For 10 crystals of space group P2/m, the minimum direct gap and mean nearest-neighbour distance were calculated with PBEsol using VASP. The values are given below. No calculation is needed for the mean atomic mass, which is fixed by the formula of each crystal.

<table>
<tr><th>crystal</th><th>mean atomic mass (u)</th><th>minimum direct gap (eV)</th><th>mean nearest-neighbour distance (Å)</th></tr>
<tr><td>HfSiGe2O8</td><td>39.99</td><td>1.85</td><td>1.871</td></tr>
<tr><td>Si2GeSnO8</td><td>31.29</td><td>2.42</td><td>1.824</td></tr>
<tr><td>CaBrCl</td><td>51.81</td><td>4.72</td><td>2.769</td></tr>
<tr><td>InAlN2</td><td>42.45</td><td>1.88</td><td>2.141</td></tr>
<tr><td>La4Se3O3</td><td>84.05</td><td>0.26</td><td>2.570</td></tr>
<tr><td>YAl2InN4</td><td>39.21</td><td>1.51</td><td>2.137</td></tr>
<tr><td>Sc5GaN6</td><td>31.55</td><td>0.19</td><td>2.199</td></tr>
<tr><td>ZrSi3O8</td><td>25.29</td><td>1.26</td><td>1.819</td></tr>
<tr><td>FeRuS4</td><td>47.53</td><td>1.04</td><td>2.237</td></tr>
<tr><td>BaSrP4O12</td><td>30.05</td><td>5.26</td><td>1.807</td></tr>
</table>

A larger mean nearest-neighbour distance mostly goes together with a higher mean atomic mass in this table. Exceptions exist, such as Sc5GaN6 compared with HfSiGe2O8. The mean nearest-neighbour distance of Sc5GaN6 (2.199 Å) is larger than that of HfSiGe2O8 (1.871 Å), but its mean atomic mass (31.55 u) is lower than 39.99 u. The largest mean nearest-neighbour distance in the table is found for CaBrCl (2.769 Å), and the smallest mean nearest-neighbour distance for BaSrP4O12 (1.807 Å).